Surface energy, ionisation energy and band gap of films that contain fluorine

The table holds calculated surface energy, ionisation energy and band gap. It covers 14 films that contain fluorine. The calculations used PBE in SIESTA.

```
crystal	crystal structure	film	surface energy (J/m²)	ionisation energy (eV)	band gap (eV)
HfNF(001)	P-1	5.3 Å	1.21	4.826	2.27
YF3(10-10)	P-3m1	10.2 Å	0.40	8.688	7.01
LaTaN2F2(110)	Cmc2_1	7.5 Å	0.90	4.645	2.76
Cs2TlFeF6(110)	Fm-3m	13.3 Å	0.26	5.202	1.11
Na3Ag2F5(010)	Immm	7.3 Å	0.31	4.848	1.57
Al4N3F3(100)	C2	16.4 Å	1.87	4.689	1.58
Cs2SiF6(110)	Fm-3m	6.3 Å	0.18	7.492	6.97
YOF(0001)	R-3m	6.3 Å	1.04	6.059	4.96
LaH2F(11-20)	P6/mmm	4.1 Å	0.47	4.747	3.26
PbF2(111)	fluorite	6.9 Å	0.26	6.535	4.49
Cs2ScInF6(110)	Fm-3m	6.7 Å	0.17	5.535	4.57
NaFeF3(110)	Cmcm	12.1 Å	0.59	3.699	0.20
CaF2(111)	fluorite	15.6 Å	0.49	7.686	6.96
CdF2(111)	fluorite	12.7 Å	0.47	8.024	3.06
```

The band gap and the ionisation energy tend to rise together. A larger band gap usually comes with a higher ionisation energy. Not every pair fits. For LaTaN2F2(110) the band gap is 2.76 eV and the ionisation energy is 4.645 eV. For Cs2TlFeF6(110) they are 1.11 eV and 5.202 eV. The ionisation energy of LaTaN2F2(110) is lower, although its band gap is larger. YF3(10-10) has the highest ionisation energy in the table, 8.688 eV. NaFeF3(110) has the lowest ionisation energy, 3.699 eV. Of the crystals listed, 3 contain nitrogen. Mean ionisation energy: 4.720 eV. Mean for the remainder: 6.229 eV.